For 15 point defects in crystals that contain sulfur, the table gives the outward shift of the neighbours, maximum gap near the Fermi level and maximum shift of a host atom as calculated with GFN1-xTB in tblite 0.8.0.

| crystal | crystal structure | defect | mean outward shift of neighbours (Å) | max. gap near the Fermi level (eV) | max. shift of a host atom (Å) |
|---|---|---|---|---|---|
| W4Se3S5 | Cm | S-on-Se antisite (site 3 of 3), cell of 24 atoms | -0.02 | 1.65 | 0.02 |
| WMoSe2S2 | P-6m2 | Se-on-S antisite, cell of 24 atoms | 0.02 | 1.36 | 0.02 |
| W2MoSe2S4 | P3m1 | Mo-on-W antisite (site 1 of 2), cell of 36 atoms | 0.03 | 1.12 | 0.03 |
| WSeS | P3m1 | S-on-Se antisite (site 4 of 4), cell of 36 atoms | -0.03 | 1.00 | 0.03 |
| W2Mo2SeS7 | Pm | S-on-Mo antisite (next to 6 S), cell of 24 atoms | -0.02 | 0.64 | 0.08 |
| WMoSeS3 | P3m1 | Se vacancy (next to 3 W), cell of 35 atoms | -0.13 | 0.52 | 0.17 |
| MoSeS | P6_3mc | Se vacancy, +1.5% biaxial strain in the (0001) plane, cell of 23 atoms | -0.13 | 0.48 | 0.21 |
| W4Se5S3 | Cm | S-on-W antisite (site 4 of 4), cell of 24 atoms | 0.00 | 0.32 | 0.11 |
| W4SeS7 | P3m1 | S vacancy (site 5 of 7), cell of 47 atoms | -0.06 | 0.29 | 0.07 |
| WMoS4 | P-6m2 | S vacancy (next to 3 Mo), +2.25% biaxial strain in the (0001) plane, cell of 23 atoms | -0.09 | 0.29 | 0.14 |
| WS2 | P6_3/mmc | S vacancy, cell of 23 atoms | -0.06 | 0.27 | 0.07 |
| W2Se3S | P3m1 | S-on-W antisite (next to 6 Se), cell of 24 atoms | -0.01 | 0.26 | 0.13 |
| W3MoSe4S4 | Cm | Se vacancy (site 4 of 4), cell of 23 atoms | -0.07 | 0.23 | 0.13 |
| W2SeS3 | P3m1 | S vacancy (site 3 of 3), cell of 23 atoms | -0.06 | 0.21 | 0.07 |
| W3MoS8 | P-6m2 | S vacancy (site 2 of 4), cell of 47 atoms | -0.06 | 0.20 | 0.07 |

On the whole, a larger outward shift of the neighbours goes with a smaller maximum shift of a host atom. Compare the S-on-W antisite in W2Se3S and the S vacancy in W4SeS7: the first has the larger outward shift of the neighbours, -0.01 Å against -0.06 Å, but its maximum shift of a host atom is larger, 0.13 Å against 0.07 Å.